## Results for crystals that contain selenium: band gaps

For 10 crystals that contain selenium, the band gaps were calculated with r2SCAN+D3(BJ), using GPAW. The results are given in the table below. The mean atomic mass in the table is not a result of the calculations. It follows directly from the formula.

```
crystal,structure,mean atomic mass (u),band gap (eV)
HfTi4Se7S3,P3m1,67.9,0.0
NbMoSe4,P-3m1,84.1,0.0
ReMoSe4,P2_1/m,99.7,0.0
TiSe2,P6_3/mmc,68.6,0.0
HgCdSe2,P-4m2,117.7,0.2
Bi3SbTe2Se2S2,Cm,122.6,0.3
TaInSe2S2,Pm,86.3,0.4
PtSnSe4,P2/m,104.9,0.5
W4Se7S,P3m1,110.0,0.9
K2SeBr3Cl3,R-3m,55.9,2.2
```

Knowing the band gap of a crystal in this table says little about its mean atomic mass.